# Fermi velocities, computed for crystals of two elements

We calculated Fermi velocities for 11 crystals of two elements with LAK, using VASP, and put the results in the table below. The geometries come from an earlier relaxation with PBEsol. The mean atomic mass follows directly from the chemical formula, so no calculation was needed for it.

| crystal | structure | mean Fermi velocity (×10⁵ m/s) | mean atomic mass (u) |
|---|---|---|---|
| In2Au | antifluorite | 12.648 | 142.20 |
| SiGe | NiAs type | 11.657 | 50.36 |
| NiSi | P6_3/mmc | 8.153 | 43.39 |
| WN | WC type | 7.315 | 98.92 |
| ScGa3 | Cu3Au type | 7.193 | 63.53 |
| Nb2Mo | I4/mmm | 5.784 | 93.92 |
| MnNi3 | Cu3Au type | 4.977 | 57.75 |
| CoCu | C2/m | 4.147 | 61.24 |
| Co3Rh | R-3m | 4.124 | 69.93 |
| Ta2Ni | antifluorite | 3.211 | 140.20 |
| V2C | CdI2 type | 2.396 | 37.96 |

If you try to line up mean atomic mass against Fermi velocity here, no pattern really shows up. With mean atomic mass at 142.20 u and 140.20 u, In2Au and Ta2Ni are practically twins there, but not in Fermi velocity, where they have 12.648 ×10⁵ m/s and 3.211 ×10⁵ m/s.